Below are 12 crystals of space group R-3m that contain sulfur with their volume per atom and formation energy. The values were calculated with r2SCAN, using the unnamed plane-wave code.

```
crystal,volume per atom (Å³),formation energy (eV/atom)
Pt4GeS5,16.20,-0.0714
Hf2Ni3S2,14.58,-0.5875
BaHgS2,39.03,-1.3319
Sn8Te4SeS3,28.51,-0.3170
Ta2CS,13.82,-0.7919
ZrHfS4,19.47,-1.5009
Ni3Sn2S2,16.28,-0.3986
Sc2Ni3S2,14.95,-0.8643
Sc3S2,19.59,-1.7242
Sn2TeS3,26.33,-0.3951
Rh3Sn2S2,17.77,-0.5621
Sn4TeS3,26.30,-0.3564
```

The formation energy is highest for Pt4GeS5 (-0.0714 eV/atom) and lowest for Sc3S2 (-1.7242 eV/atom). For this set, the formation energy and the volume per atom appear unrelated. For the 5 crystals that contain tin, the formation energy averages -0.4058 eV/atom. The remaining crystals average -0.9817 eV/atom.